# Calculated maximum shift of a host atom and outward shift of the neighbours of point defects in crystals that contain bromine

The maximum shift of a host atom and outward shift of the neighbours listed here for 13 point defects in crystals that contain bromine are calculated values (PBE+D3(BJ), VASP).

```
crystal,crystal structure,defect,max. shift of a host atom (Å),mean outward shift of neighbours (Å)
YCBr,C2/m,"Br-on-C antisite, cell of 24 atoms",0.60,0.18
NbPBr,P-6m2,"P-on-Nb antisite (next to 6 P), −0.75% biaxial strain in the (0001) plane, cell of 24 atoms",0.54,0.51
BeBr2,Ibam,"Br vacancy, cell of 29 atoms",0.34,0.01
SnPb2I4Br2,P3m1,"I vacancy (site 2 of 4), cell of 35 atoms",0.30,-0.22
IrRuBr6,P-31m,"Br vacancy, cell of 23 atoms",0.26,0.08
ZrTiBr3Cl3,P31m,"Cl vacancy, cell of 23 atoms",0.25,0.23
RuBr3,P6_3/mcm,"Ru vacancy, cell of 23 atoms",0.25,-0.05
NaBiAsBr,R3m,"As vacancy, cell of 27 atoms",0.24,-0.10
AgSbBr4,P2/m,"Ag vacancy, cell of 23 atoms",0.18,0.00
SbSeBr,Pnma,"Se-on-Br antisite, cell of 24 atoms",0.16,-0.16
ZrBr3,P6_3/mcm,"Br vacancy, cell of 23 atoms",0.15,0.10
NiIBr,R3m,"Ni vacancy, cell of 23 atoms",0.14,0.05
MgBr2,CdI2 type,"Mg vacancy, −0.5% biaxial strain in the (0001) plane, cell of 26 atoms",0.05,0.04
```

The Br-on-C antisite in YCBr has the largest maximum shift of a host atom in the table (0.60 Å), and the Mg vacancy in MgBr2 has the smallest maximum shift of a host atom (0.05 Å). No pattern connecting outward shift of the neighbours and maximum shift of a host atom emerges from this table.